Effective electron mass and band gap in crystals that contain oxygen

Calculations with PBE in VASP give the effective electron mass and band gap shown here. The set holds 15 crystals that contain oxygen. The calculations do not give the mean atomic mass. It follows directly from the formula.

| crystal | structure | electron mass (mₑ) | mean atomic mass (u) | band gap (eV) |
|---|---|---|---|---|
| Mg2SiGeO6 | Cc | 0.4 | 24.53 | 3.4 |
| GeO2 | I4/mmm | 0.3 | 34.88 | 2.6 |
| Rb6AlTlO6 | Cm | 0.5 | 60.01 | 1.4 |
| Si3GeSn4O16 | Pmm2 | 0.2 | 36.99 | 1.7 |
| Li2TaOF5 | P3_1 | 7.6 | 33.98 | 4.7 |
| CaZnCd2O4 | P1 | 0.2 | 49.28 | 0.7 |
| Zn2GaInO5 | P6_3/mmc | 0.2 | 43.92 | 1.2 |
| ScZnInO4 | R3m | 0.3 | 41.31 | 1.7 |
| SiCO4 | P2_1 | 1.1 | 17.35 | 5.8 |
| ZrSi4Sn3S2O14 | Pm | 0.4 | 35.33 | 1.1 |
| ZnGeO2 | P3m1 | 0.4 | 42.50 | 0.5 |
| ZrGe3O8 | Pm | 0.6 | 36.43 | 2.9 |
| LaTa2AlO8 | Cm | 1.2 | 54.65 | 3.4 |
| NaReO4 | I4_1/a | 3.2 | 45.53 | 3.6 |
| LaYAl2O6 | Imm2 | 0.8 | 37.78 | 4.2 |

Compare the two ends. SiCO4 shows the largest band gap, 5.8 eV. ZnGeO2 shows the smallest band gap, 0.5 eV. There is a tendency here. Crystals with a larger band gap mostly show a larger effective electron mass too. Not every crystal fits. Si3GeSn4O16 has a larger band gap than ZnGeO2 (1.7 eV against 0.5 eV), but a smaller effective electron mass (0.2 mₑ against 0.4 mₑ). Of the crystals listed, 4 contain zinc. On average their band gap is 1.0 eV, against 3.2 eV for the rest. A caution: some of these crystals exist only on paper. Calculations of this kind do not show which ones can be made.